This table covers 7 films that contain oxygen. It shows mean nearest-neighbour distance and maximum atomic spin moment. Each value is a PBE result from SIESTA.

| crystal | crystal structure | film | mean nearest-neighbour distance (Å) | max. spin moment of an atom (μB) |
|---|---|---|---|---|
| V2Sn3O10(001) | – | 8 Å, V at the surface | 1.92 | 1.0 |
| VO2(010) | Pnma | 7.7 Å | 1.77 | 1.2 |
| V2SO3(100) | – | 9 Å, S at the surface | 1.92 | 1.4 |
| V2SeO3(100) | – | 9 Å, Se at the surface | 1.95 | 1.5 |
| CrO2(001) | – | 7 Å, O at the surface | 1.78 | 2.7 |
| Cr5Se4O6(001) | – | 7 Å, Se at the surface | 1.93 | 2.7 |
| Cr5S4O6(001) | – | 7 Å, S at the surface | 1.89 | 2.7 |

Compare maximum atomic spin moment with mean nearest-neighbour distance. No clear pattern emerges in this table. Of the crystals listed, 4 contain vanadium. On average their maximum atomic spin moment is 1.3 μB, against 2.7 μB for the rest.